### Crystals that contain cadmium: transverse speed of sound and Young's modulus

What follows are calculated transverse speed of sound and Young's modulus for 10 crystals that contain cadmium. I did the calculations in LAMMPS at the Stillinger-Weber level. Keep in mind that the mean atomic mass is not a computed result. It is fixed by the composition.

```
crystal        structure  transverse speed of sound (km/s)  Young's modulus (GPa)  mean atomic mass (u)
Zn5CdTeSe3S2          Cm                             2.621                     92                  72.3
ZnCdHg2S4          P-42m                             2.110                     73                  88.4
ZnCd7Te4Se2S2         Pm                             2.146                     66                  99.0
Cd2HgTeSeS            C2                             1.926                     62                 110.7
Zn3CdHgTe5            Cm                             1.732                     50                 114.7
CdHgTeS              R3m                             1.752                     55                 118.2
Cd3HgTe2Se2         Pmm2                             1.849                     57                 118.9
CdTe              P3_121                             0.987                     17                 120.0
ZnCd2Hg3Te6           P1                             1.568                     46                 138.1
CdHg5Te6            P31m                             1.407                     41                 156.7
```

Where the Young's modulus is higher, the transverse speed of sound is mostly higher as well. I'd point out ZnCdHg2S4 and ZnCd7Te4Se2S2 as a counterexample. ZnCdHg2S4 has a Young's modulus of 73 GPa and ZnCd7Te4Se2S2 one of 66 GPa, while their transverse speeds of sound are 2.110 km/s and 2.146 km/s, so the transverse speed of sound of ZnCdHg2S4 is lower.